Take 8 crystals that contain cadmium. Their density, formation energy and band gap, as listed below, were obtained from LDA calculations in CP2K.

| crystal | structure | density (g/cm³) | formation energy (eV/atom) | band gap (eV) |
|---|---|---|---|---|
| CdCu5O6 | Cm | 6.35 | -0.64 | 0.0 |
| MgCdS2 | P3m1 | 3.55 | -1.05 | 1.7 |
| Cd4HgS5 | Imm2 | 5.50 | -0.59 | 0.5 |
| CdSiAs2 | Aem2 | 5.14 | -0.05 | 0.0 |
| In4CdAs4S | R3m | 5.55 | -0.29 | 0.0 |
| CdCu2SiTe4 | Aem2 | 5.93 | -0.05 | 0.0 |
| CdHg4Te4Se | R-3m | 9.67 | -0.13 | 0.0 |
| MgZnCd2Te4 | Pm | 5.39 | -0.48 | 1.0 |

Put the density next to the band gap. Where the density is higher, the band gap is mostly smaller. Not every pair follows this. For Cd4HgS5, the density is 5.50 g/cm³, above the 5.14 g/cm³ of CdSiAs2. But the band gap of Cd4HgS5 is 0.5 eV, which is larger than the 0.0 eV of CdSiAs2. Look at the 3 crystals that contain tellurium. On average their density is 7.00 g/cm³. For the rest it is 5.22 g/cm³.

One thing to remember: band gaps from LDA are usually smaller than measured ones.